Minimum optical phonon frequency and volume per atom of crystals that contain tellurium

The values in the table are computed ones: the minimum optical phonon frequency and volume per atom of 9 crystals that contain tellurium, from PBE+D4 runs in CP2K 2026.2.

| crystal | min. optical phonon at Γ (cm⁻¹) | volume per atom (Å³) |
|---|---|---|
| K3SbTe4 (I-43m) | 28.68 | 37.480 |
| GaInTe2 (R3m) | 36.22 | 32.407 |
| HgZnTe2 (R3m) | 44.44 | 31.998 |
| Te5Se (C2) | 48.00 | 30.913 |
| In4TeSe2S (P3m1) | 18.88 | 30.224 |
| Bi4Te2Se3S (C2/m) | 43.10 | 29.909 |
| Sb2TeSe2 (R-3m) | 60.32 | 28.108 |
| As2Te2Se (R3m) | 40.09 | 25.286 |
| Al4TeSe2S (P3m1) | 22.68 | 25.078 |

Taken side by side, the volume per atom and the minimum optical phonon frequency of these crystals scatter without a clear pattern.